Elastic constant C12 and mean nearest-neighbour distance of crystals that contain arsenic

Calculations with r2SCAN in the unnamed code were carried out for 10 crystals that contain arsenic, and the resulting elastic constant C12 and mean nearest-neighbour distance are collected in the table.

| crystal | C12 (GPa) | mean nearest-neighbour distance (Å) |
|---|---|---|
| Y3Sc2InAs6 (P3m1) | 46 | 2.82 |
| Ga3AlAs4 (P-4m2) | 24 | 2.45 |
| In6SbAs5 (P3m1) | 38 | 2.66 |
| LaAs (rock salt) | 26 | 3.10 |
| Ga2InSbAs2 (P3m1) | 37 | 2.54 |
| Ga3InAs4 (P3m1) | 43 | 2.48 |
| ZrHfAsC (P4/mmm) | 132 | 2.55 |
| Sc3GaAs4 (P3m1) | 78 | 2.60 |
| NiAs2 (Pa-3) | 50 | 2.39 |
| GaInAs2 (P3m1) | 41 | 2.51 |

Of all entries, ZrHfAsC has the highest elastic constant C12, at 132 GPa, while Ga3AlAs4 has the lowest elastic constant C12, at 24 GPa. The values of elastic constant C12 show no clear dependence on mean nearest-neighbour distance here. The elastic constant C12 of Ga2InSbAs2 (37 GPa) and that of ZrHfAsC (132 GPa) differ clearly, even though their mean nearest-neighbour distance is almost the same (2.54 Å and 2.55 Å).

It cannot be concluded from such calculations that every one of these crystals can be synthesised. Some are known only as hypothetical structures.